Table of calculated formation energy and density of states near the Fermi level: crystals that contain aluminium

Using CP2K 2026.2 with LDA, we calculated the formation energy and density of states near the Fermi level of 11 crystals that contain aluminium. The table summarizes the values.

```
crystal	structure	formation energy (eV/atom)	DOS within 0.2 eV of the Fermi level (states/eV per atom)
AlB3As2N2	Imm2	-0.1268	0.041
AlCuS2	Amm2	-0.6310	0.153
Al2GaAsN4	P-42m	-0.7354	0.184
Al2SnPbO6	P-3m1	-2.1719	0.207
Ti3AlN4	R-3m	-2.0678	0.357
AlInSn4N2	P-6m2	0.2542	0.368
Al2In	CdI2 type	0.1463	0.417
AlIn2P3	P-3m1	-0.1367	0.453
LaAl6	Pm-3m	0.5936	0.465
Al2SbP	P4/mmm	-0.0407	0.471
TiAlO3	R3c	-3.2009	0.481
```

The formation energy ranges from -3.2009 eV/atom for TiAlO3 to 0.5936 eV/atom for LaAl6. Knowing the density of states near the Fermi level of a crystal in this table says little about its formation energy.